The table below gives the maximum atomic spin moment and change in volume per atom of 10 point defects in crystals that contain oxygen. All values were calculated with PBE in the unnamed code.

| crystal | crystal structure | defect | max. spin moment of an atom (μB) | change in volume (%) |
|---|---|---|---|---|
| LaYAl2O6 | R32 | Sn-doped, cell of 40 atoms | 0.13 | 4.55 |
| SiO2 | P3_121 | 4.17% Al | 0.13 | 1.22 |
| YInO3 | R32 | N-doped, cell of 30 atoms | 0.65 | 0.86 |
| SrSnO3 | Imma | N-doped, cell of 40 atoms | 0.63 | 0.73 |
| TiO2 | P4_2/mnm | N-doped, cell of 24 atoms | 0.53 | 0.70 |
| Li2PdO2 | Immm | 6.25% N | 0.37 | 0.55 |
| LaInCu2O4 | C2/m | 6.25% N, +2% biaxial strain in the (001) plane | 0.32 | −0.03 |
| AlCuSnO4 | Imma | 4.17% N | 0.26 | −0.15 |
| HfTiPb2O6 | I4mm | Cu-doped, cell of 40 atoms | 0.55 | −0.39 |
| KBa4Sb3O | Fmmm | La-doped, cell of 36 atoms | 0.06 | −1.36 |

For this set of crystals, the change in volume per atom and the maximum atomic spin moment appear to vary independently of each other. The largest change in volume per atom in the table belongs to Sn-doped LaYAl2O6, at 4.55 %. The smallest belongs to La-doped KBa4Sb3O, at −1.36 %.